# Calculated mean nearest-neighbour distance, density and formation energy for crystals that contain tin

For 14 crystals that contain tin, we calculated the mean nearest-neighbour distance, density and formation energy with PBEsol, using VASP. The results are collected in the table that follows.

```
crystal       structure  mean nearest-neighbour distance (Å)  density (g/cm³)  formation energy (eV/atom)
SiSn3             I-42d                                2.821            6.634                        0.11
Hg2GeSnSb3P          P1                                2.546            6.814                        0.07
AgAu6Sn5           P3m1                                2.845           12.372                        0.04
Mg2CuSn           F-43m                                2.909            5.056                        0.04
GeSn4              R-3m                                2.721            5.616                        0.03
Hg2GeSnAs2P2         C2                                2.451            6.657                        0.02
AuSn2Sb2           Aea2                                2.878            8.871                       −0.02
Mg2ZnNiSn2          R3m                                2.612            5.741                       −0.24
CuAuPdSn           Pmm2                                2.743           12.611                       −0.24
HgSnS2             R-3m                                2.791            7.309                       −0.26
SnPb2TeSe2       I4/mmm                                3.033            7.744                       −0.44
YZnSn              Ima2                                2.765            6.809                       −0.53
Mg3Sn2As2O2      I4/mmm                                2.443            5.166                       −0.94
Sn2Bi2O7          Fd-3m                                2.135            8.490                       −1.59
```

The mean nearest-neighbour distance does not appear to follow the density in any clear way for this set of crystals.